**A table of effective hole mass and elastic constant C33 for crystals that contain oxygen**

We calculated the effective hole mass and elastic constant C33 of 6 crystals that contain oxygen with r2SCAN+rVV10 in VASP and list the results below.

| crystal | hole mass (mₑ) | C33 (GPa) |
|---|---|---|
| Ge3SnO6 (R3) | 0.83 | 35 |
| MgPbO2 (P4mm) | 1.23 | 12 |
| CaH2O2 (P-3m1) | 1.27 | 60 |
| MgH2O2 (P-3m1) | 1.31 | 86 |
| ZrSiO4 (I-4m2) | 4.40 | 338 |
| ZrGeO4 (I-4m2) | 4.59 | 279 |

Ordered by elastic constant C33, the crystals fall roughly into the same order of effective hole mass. Compared with MgPbO2, Ge3SnO6 has a higher elastic constant C33 (35 GPa against 12 GPa) but a smaller effective hole mass (0.83 mₑ against 1.23 mₑ), contrary to the trend.